This table holds calculated elastic constant C12 and electronic permittivity for 10 crystals that contain oxygen, obtained with PBE in VASP.

| crystal | C12 (GPa) | electronic relative permittivity |
|---|---|---|
| Ba2ZrO4 (I4/mmm) | 52.51 | 4.49 |
| HfSi2SnO8 (I-4m2) | 52.83 | 3.98 |
| SnPbBi2O6 (R-3) | 62.49 | 5.81 |
| SrHfO3 (cubic perovskite) | 74.46 | 4.36 |
| Ti2SnPbO6 (R-3) | 85.73 | 6.18 |
| SrTiO3 (R3m) | 86.95 | 5.88 |
| Sc2SnPbO6 (R-3) | 100.75 | 4.91 |
| TaPbAsO6 (P312) | 118.12 | 4.92 |
| MgGeO3 (R-3) | 128.34 | 3.64 |
| MgZnGe2O6 (R3) | 133.51 | 4.05 |

The electronic permittivity and the elastic constant C12 did not appear to be related in any clear way here. The electronic permittivity ranged from 3.64 for MgGeO3 to 6.18 for Ti2SnPbO6.